Computed density, bulk modulus, Young's modulus and band gap in crystals that contain oxygen

This table summarizes calculated values of density, bulk modulus, Young's modulus and band gap for 16 crystals that contain oxygen. Each value comes from PBEsol, as implemented in the unnamed plane-wave code. Calculations with PBEsol generally underestimate band gaps relative to measurement.

```
crystal                    density (g/cm³)  bulk modulus (GPa)  Young's modulus (GPa)  band gap (eV)
ZnAl2O4 (spinel)                     4.598                 202                    266          3.982
Sc2O3 (P-3m1)                        4.238                 182                    112          3.443
SrBiBrO2 (Cmcm)                      6.574                  43                     56          3.115
LaSc2BiO6 (R3)                       6.654                 126                    166          2.979
NbAl2SbO8 (Cm)                       4.648                 178                    199          2.939
Mg2TaSb3O12 (Cmm2)                   6.380                 175                    240          1.889
Cs2CuAgO2 (C2/m)                     4.768                  22                     16          1.221
BaSnO3 (cubic perovskite)            7.209                 151                    239          0.856
WO3 (ReO3 type)                      7.019                 247                    336          0.582
Cd4SO3 (Pm-3m)                       7.511                 120                    122          0.000
Ba2AlRuO6 (Fm-3m)                    6.849                 172                    251          0.000
Ba3AlO5 (I4/mcm)                     5.839                  78                     98          0.000
Y3AlO (Pm-3m)                        5.036                  92                    140          0.000
BaGe2PbO6 (P4/mmm)                   8.358                 169                    281          0.000
RuO2 (Pa-3)                          7.909                 314                    415          0.000
TiFePb2O6 (P4/mmm)                   8.797                 172                    232          0.000
```

At one end of the range stands TiFePb2O6, with a density of 8.797 g/cm³, and at the other Sc2O3, with 4.238 g/cm³. A larger band gap generally goes along with a lower density in this set.

Among the departures from this tendency is BaSnO3. Its band gap of 0.856 eV exceeds the 0.000 eV of Ba3AlO5, whereas its density (7.209 g/cm³) is higher than the 5.839 g/cm³ found for Ba3AlO5. With band gaps of 2.979 eV and 2.939 eV, LaSc2BiO6 and NbAl2SbO8 are almost alike in this respect, but their densities, 6.654 g/cm³ and 4.648 g/cm³, are clearly apart.